The table below lists the surface energy and mean nearest-neighbour distance of 7 films that contain gold, all calculated with PET-MAD-S 1.6 in UPET.

| crystal | crystal structure | film | surface energy (J/m²) | mean nearest-neighbour distance (Å) |
|---|---|---|---|---|
| Cu2AgAuSn2(100) | I4mm | 4.1 Å | 0.823 | 2.569 |
| Li2Mg4CoAu(11-20) | R-3m | 9.0 Å | 1.002 | 2.665 |
| CuAuSn2(001) | Pnnm | 6.5 Å | 0.838 | 2.667 |
| AuSn(10-10) | NiAs type | 3.8 Å | 0.561 | 2.761 |
| CdAu(11-20) | WC type | 7.6 Å | 0.747 | 2.788 |
| AgAu(11-20) | R-3m | 7.2 Å | 1.109 | 2.827 |
| Ca2AuBi(110) | Heusler | 5.3 Å | 0.574 | 3.053 |

Of all the entries, Ca2AuBi(110) has the largest mean nearest-neighbour distance, at 3.053 Å, and Cu2AgAuSn2(100) has the smallest, at 2.569 Å. As far as this table goes, the surface energy and the mean nearest-neighbour distance are not related in any obvious way.